**Crystals of space group P-6: elastic constant C12 and elastic constant C33**

The table below gathers 12 crystals of space group P-6 and gives their elastic constant C12 and elastic constant C33, all calculated with PET-OMat-S in UPET 0.3.1.

```
crystal      C12 (GPa)  C33 (GPa)
TaNb2Cr3C6       239.6     550.63
Ti3Cr2MoN6       214.9     537.37
Ru3Mo3SiGe2      177.0     316.57
Ta2NbP3          153.8     275.51
Cr6SiSnB         137.0     224.74
V3In3N8          101.8     216.05
CaZnGeSe3         50.7      96.91
Ba2CuSe3          49.1      62.25
Ba2CuS3           45.8      60.19
Zr5HfO6           38.3     317.59
Ba2CuTe3          35.9      47.15
Ba2MgTe3          25.6      21.80
```

The elastic constant C12 spans a range from 25.6 GPa for Ba2MgTe3 up to 239.6 GPa for TaNb2Cr3C6. There is a general trend linking the two properties. Crystals whose elastic constant C33 is higher mostly have an elastic constant C12 that is higher too. The comparison between Zr5HfO6 and V3In3N8 breaks the pattern. The elastic constant C33 is 317.59 GPa for Zr5HfO6 and 216.05 GPa for V3In3N8, but the elastic constant C12 of Zr5HfO6, 38.3 GPa, is lower than the 101.8 GPa found for V3In3N8. Ru3Mo3SiGe2 and Zr5HfO6 are almost identical in elastic constant C33, at 316.57 GPa and 317.59 GPa, yet their elastic constant C12 differs clearly: 177.0 GPa against 38.3 GPa.